## Effective hole mass and minimum direct gap across crystals that contain sulfur

For 9 crystals that contain sulfur, effective hole mass and minimum direct gap were calculated with mBEEF using VASP 6.6.1. The results are tabulated below. The underlying structures come from a prior relaxation with HSE06.

```
crystal     structure  hole mass (mₑ)  minimum direct gap (eV)
AgSbS            Pnma           0.246                     0.47
ScCuS2           R-3m           0.562                     2.27
In2S3              Cc           1.196                     2.35
ZnHg2PbS4         R3m           0.392                     0.89
GaCuS2           R-3m           0.684                     1.76
YCuS2            R-3m           0.711                     2.81
CuCSN          P6_3mc           0.899                     2.67
AlCuS2           R-3m           0.777                     2.50
Zn2Cd2SeS3        R3m           0.411                     1.90
```

Where the effective hole mass is larger, the minimum direct gap is mostly larger as well. One exception is In2S3 compared with YCuS2: its effective hole mass is larger (1.196 mₑ against 0.711 mₑ), but its minimum direct gap is smaller (2.35 eV against 2.81 eV). The effective hole mass ranges from 0.246 mₑ for AgSbS to 1.196 mₑ for In2S3.